Below are the surface energy, mean nearest-neighbour distance, band gap and work function for 10 films with (010) faces that contain arsenic. I computed every value with PBEsol in VASP.

<table>
<tr><th>crystal</th><th>crystal structure</th><th>film</th><th>surface energy (J/m²)</th><th>mean nearest-neighbour distance (Å)</th><th>band gap (eV)</th><th>work function (eV)</th></tr>
<tr><td>B3SbAs2(010)</td><td>Imm2</td><td>5.2 Å</td><td>1.64</td><td>2.09</td><td>0.0</td><td>5.093</td></tr>
<tr><td>HfMoAs4(010)</td><td>Cm</td><td>10.1 Å</td><td>1.64</td><td>2.55</td><td>0.0</td><td>4.496</td></tr>
<tr><td>Al3AsPN(010)</td><td>Imm2</td><td>5.5 Å</td><td>0.99</td><td>2.12</td><td>0.0</td><td>4.749</td></tr>
<tr><td>Al2SbAs(010)</td><td>Cm</td><td>7.9 Å</td><td>0.67</td><td>2.59</td><td>0.0</td><td>4.482</td></tr>
<tr><td>TaNbAsP(010)</td><td>Imm2</td><td>5.1 Å</td><td>2.85</td><td>2.49</td><td>0.0</td><td>4.537</td></tr>
<tr><td>Ta2AsP(010)</td><td>Imm2</td><td>6.8 Å</td><td>2.74</td><td>2.50</td><td>0.0</td><td>4.779</td></tr>
<tr><td>GaIn2Sb2As(010)</td><td>Imm2</td><td>6.6 Å</td><td>0.53</td><td>2.66</td><td>0.0</td><td>4.640</td></tr>
<tr><td>TaNbAs4(010)</td><td>Cm</td><td>6.7 Å</td><td>1.81</td><td>2.54</td><td>0.0</td><td>4.604</td></tr>
<tr><td>Nb2AsP(010)</td><td>Imm2</td><td>6.8 Å</td><td>2.68</td><td>2.49</td><td>0.0</td><td>4.660</td></tr>
<tr><td>Al6SbAsP4(010)</td><td>Cm</td><td>6.0 Å</td><td>1.00</td><td>2.38</td><td>0.0</td><td>5.067</td></tr>
</table>

Of all rows, GaIn2Sb2As(010) shows the largest mean nearest-neighbour distance, at 2.66 Å. The smallest mean nearest-neighbour distance belongs to B3SbAs2(010), at 2.09 Å. On the whole the work function falls as the mean nearest-neighbour distance rises, with some exceptions. I note GaIn2Sb2As(010) as an exception. Against HfMoAs4(010), it has the larger mean nearest-neighbour distance (2.66 Å against 2.55 Å), while its work function is larger (4.640 eV against 4.496 eV).